# Crystals that contain scandium: elastic constant C13, longitudinal speed of sound and elastic constant C11

This table covers 7 crystals that contain scandium. It gives their elastic constant C13, longitudinal speed of sound and elastic constant C11, calculated with PBEsol. The program was VASP.

```
crystal,structure,C13 (GPa),longitudinal speed of sound (km/s),C11 (GPa)
Sc2AlN3,I4/mmm,130.0,10.2,445.5
ScAl2InN4,R-3m,94.0,8.7,442.5
YSc5N6,P4/mmm,99.7,9.3,404.5
ScAl2GaO6,R3,121.3,8.8,384.8
LuYSc2O6,R3,109.2,6.7,298.8
ScInCdO4,R3m,96.5,5.8,210.2
Y2ScGaN4,P-42m,123.4,6.1,174.2
```

The elastic constant C11 and the longitudinal speed of sound tend to rise together. A higher elastic constant C11 usually comes with a higher longitudinal speed of sound. Compare ScAl2InN4 and YSc5N6. The elastic constant C11 of ScAl2InN4 is higher: 442.5 GPa against 404.5 GPa. But its longitudinal speed of sound is lower: 8.7 km/s against 9.3 km/s. Of the crystals listed, 3 contain aluminium. Mean longitudinal speed of sound: 9.2 km/s. Mean for the remainder: 7.0 km/s. The highest longitudinal speed of sound belongs to Sc2AlN3, at 10.2 km/s. The lowest longitudinal speed of sound belongs to ScInCdO4, at 5.8 km/s.